**Calculated minimum direct gaps of crystals that contain tin**

Using VASP at the vdW-DF-cx level, we calculated the minimum direct gaps of 6 crystals that contain tin. The results are tabulated below. All structures were first relaxed with PBE+D3(BJ) and then used unchanged in the calculations. The mean atomic mass column is taken from the formula rather than from the calculations.

```
crystal            mean atomic mass (u)  minimum direct gap (eV)
TiSnS4 (P-3m1)                       49                     0.50
GeSnSe2S2 (Pm)                       69                     0.30
ZrSnSe2S2 (P-3m1)                    72                     0.79
PtSnSe2S2 (Pm)                       89                     0.53
PtSn2Se4S2 (Cm)                      90                     0.87
SnSe2 (CdI2 type)                    92                     0.72
```

Of the crystals listed, PtSn2Se4S2 has the largest minimum direct gap (0.87 eV) and GeSnSe2S2 the smallest (0.30 eV). Crystals with a higher mean atomic mass generally have a larger minimum direct gap as well, although the trend is not without exceptions. The tendency does not hold for GeSnSe2S2 and TiSnS4. The mean atomic mass is 69 u for GeSnSe2S2 and 49 u for TiSnS4, while the minimum direct gap is 0.30 eV and 0.50 eV respectively, so the minimum direct gap of GeSnSe2S2 is smaller. A near-identical mean atomic mass, 89 u for PtSnSe2S2 and 90 u for PtSn2Se4S2, does not bring a similar minimum direct gap. The values are 0.53 eV and 0.87 eV.